### Calculated ionisation energy, band gap and surface energy of films with (110) faces

This table collects PBEsol results for the ionisation energy, band gap and surface energy of 14 films with (110) faces. I performed the calculations with Quantum ESPRESSO 7.5.

```
crystal        crystal structure    film  ionisation energy (eV)  band gap (eV)  surface energy (J/m²)
YN(110)                rock salt   6.9 Å                   2.859           0.95                  2.185
Sc3Ga2N5(110)             I4/mmm   6.6 Å                   3.984           0.84                  1.114
SnPbTe2(110)              P4/mmm  12.7 Å                   4.223           0.53                  0.220
LiAgTe(110)         half-Heusler   6.9 Å                   4.338           0.70                  0.303
MgZnO2(110)               P4/mmm   6.4 Å                   4.539           1.21                  0.862
GaAgTe2(110)               I-42d  11.1 Å                   5.195           1.24                  0.307
CsKF2(110)                P4/mmm   8.6 Å                   5.278           4.47                  0.101
TiSnS4(110)                 Imma   5.0 Å                   6.021           0.72                  0.355
CsSrCl3(110)                Cmcm  16.5 Å                   6.689           4.77                  0.271
K2PtCl6(110)               Fm-3m  10.3 Å                   6.878           1.77                  0.109
Sc2Si2O7(110)               C2/m  10.2 Å                   7.243           4.24                  0.969
ScTaO4(110)               I4_1md   9.5 Å                   7.753           3.71                  1.100
CsKSiF6(110)               F-43m   9.1 Å                   8.001           6.62                  0.135
SrGeF6(110)                Fm-3m  11.9 Å                   8.193           4.83                  0.525
```

The ionisation energy ranges from 2.859 eV for YN(110) to 8.193 eV for SrGeF6(110). In general, the ionisation energy is higher where the band gap is larger, although the trend is not strict. An exception: YN(110) has a larger band gap than LiAgTe(110) (0.95 eV against 0.70 eV), yet its ionisation energy of 2.859 eV is lower than the 4.338 eV of LiAgTe(110). The tendency fails as well for MgZnO2(110) against TiSnS4(110): the band gap is larger for MgZnO2(110) (1.21 eV vs. 0.72 eV), but the ionisation energy of MgZnO2(110) is lower (4.539 eV vs. 6.021 eV). Averaged over the 3 crystals that contain fluorine, the ionisation energy is 7.157 eV. The remaining crystals average 5.429 eV.